**Electron affinity and ionisation energy of films that contain gallium**

Each row is one of 13 films that contain gallium. The columns give the electron affinity and ionisation energy. These were calculated in Quantum ESPRESSO with PBE.

```
crystal              crystal structure    film  electron affinity (eV)  ionisation energy (eV)
Cs2GaAgF6(110)                   Fm-3m   6.4 Å                    3.60                     6.4
Al2Ga3P5(11-20)                    R3m   3.9 Å                    3.73                     5.8
AlGaAsN(11-20)                     R3m   3.6 Å                    3.55                     5.6
Al4GaAsP4(010)                      Cm   5.9 Å                    5.08                     5.5
AlGaIn2N4(010)                      Cm   6.7 Å                    4.45                     5.5
Ga5AsP4(010)                        Cm   7.9 Å                    4.04                     5.3
Ga2In3AsP4(11-20)                  R3m   8.2 Å                    3.93                     5.2
Al2Ga2InAs5(11-20)                 R3m   8.2 Å                    3.97                     5.1
Al2GaB3P3N3(10-10)                P31m   9.6 Å                    3.53                     5.1
GaBSb2(11-20)                      R3m   4.1 Å                    4.10                     5.0
Ga4SbAs2P(010)                      Cm  10.3 Å                    4.11                     4.9
Al3Ga3Bi2SbAs3(010)                 Cm   6.4 Å                    4.59                     4.8
ScAlGaN3(010)                     Imm2   6.6 Å                    2.62                     4.5
```

The electron affinity ranges from 2.62 eV for ScAlGaN3(010) to 5.08 eV for Al4GaAsP4(010). The ionisation energy and the electron affinity show no clear relation in this table. Mean electron affinity of the 4 crystals that contain nitrogen: 3.54 eV. Mean electron affinity of the others: 4.13 eV.